## Calculated volume per atom, effective electron mass and band gap: crystals that contain germanium

Here we have 18 crystals that contain germanium, and for each one the table lists the volume per atom, effective electron mass and band gap, all calculated with r2SCAN+D3(BJ) in the unnamed code.

| crystal | volume per atom (Å³) | electron mass (mₑ) | band gap (eV) |
|---|---|---|---|
| Zn2GeSnAs4 (I-4) | 23.515 | 0.04 | 0.570 |
| AlGa3GeSb2Te (Cm) | 27.406 | 0.13 | 0.615 |
| GeSn2N4 (P2_1/m) | 15.052 | 0.15 | 1.042 |
| SiGe2SnO8 (P-1) | 9.487 | 0.29 | 2.803 |
| Ge2As2O (Cmc2_1) | 20.861 | 0.31 | 0.921 |
| GeSn2Se5S (Cm) | 24.702 | 0.36 | 0.627 |
| GeSnSe2S2 (P3m1) | 22.953 | 0.37 | 0.322 |
| HfGeO4 (Cmmm) | 10.886 | 0.37 | 2.294 |
| SiGeS4 (I4_1/a) | 21.496 | 0.39 | 1.456 |
| GeC (P3m1) | 11.796 | 0.42 | 2.372 |
| MgSi2GeO7 (C2) | 10.171 | 0.44 | 5.056 |
| ZnGe2H6 (P2_1/c) | 13.240 | 0.45 | 2.849 |
| HfGeO4 (I4_1/amd) | 11.535 | 0.47 | 5.101 |
| Si3GeS8 (I-42m) | 21.137 | 0.58 | 1.607 |
| ZrGeO4 (I4_1/amd) | 11.707 | 0.67 | 5.164 |
| ThGeO4 (I4_1/a) | 12.679 | 0.68 | 4.927 |
| SiGeS4 (Pccm) | 25.080 | 0.84 | 2.501 |
| Hf2SiGeO8 (I-4) | 9.956 | 1.52 | 5.267 |

- As a rough rule in this table, a larger band gap goes along with a larger effective electron mass, with some exceptions.
- One exception is SiGe2SnO8 against SiGeS4 (I4_1/a): SiGe2SnO8 has the larger band gap (2.803 eV against 1.456 eV), yet its effective electron mass is smaller, 0.29 mₑ against 0.39 mₑ.
- In band gap, ZrGeO4 and Hf2SiGeO8 are almost level, 5.164 eV against 5.267 eV. In effective electron mass they are clearly apart, 0.67 mₑ against 1.52 mₑ.